**Computed effective electron mass and band gap for a set of crystals that contain oxygen**

The following table lists 11 crystals that contain oxygen together with their effective electron mass and band gap, values that were obtained from PBE calculations carried out in CP2K 2026.2.

```
crystal           structure  electron mass (mₑ)  band gap (eV)
Ca2TiPbO6            P4/mmm                 0.2            0.4
Ba2HgB2O6              R-3m                 0.4            1.4
YAlO3      cubic perovskite                 0.5            2.8
K2ZrZnO4              F-43m                 0.5            1.8
Cs2TaNbO6              Pmm2                 0.5            1.9
SiGe2SnO8                C2                 0.6            2.7
ZrHfO4                 P2/c                 0.6            4.2
CuScO2                 R-3m                 0.7            2.1
TaNbAl2O8              Immm                 0.9            1.6
LaY2ScO6               P3m1                 1.3            3.5
Sc2P3H3O9            P6_3/m                 1.9            4.5
```

Within this set, Sc2P3H3O9 has the largest band gap, at 4.5 eV, whereas Ca2TiPbO6 has the smallest band gap, at 0.4 eV. Looking across the table, the band gap is mostly larger where the effective electron mass is larger, even if this does not hold for every pair of crystals. An exception can be seen in TaNbAl2O8 compared with YAlO3, since TaNbAl2O8 has a larger effective electron mass (0.9 mₑ as opposed to 0.5 mₑ) but a smaller band gap (1.6 eV as opposed to 2.8 eV).

It is well established that PBE tends to give band gaps smaller than those found by measurement.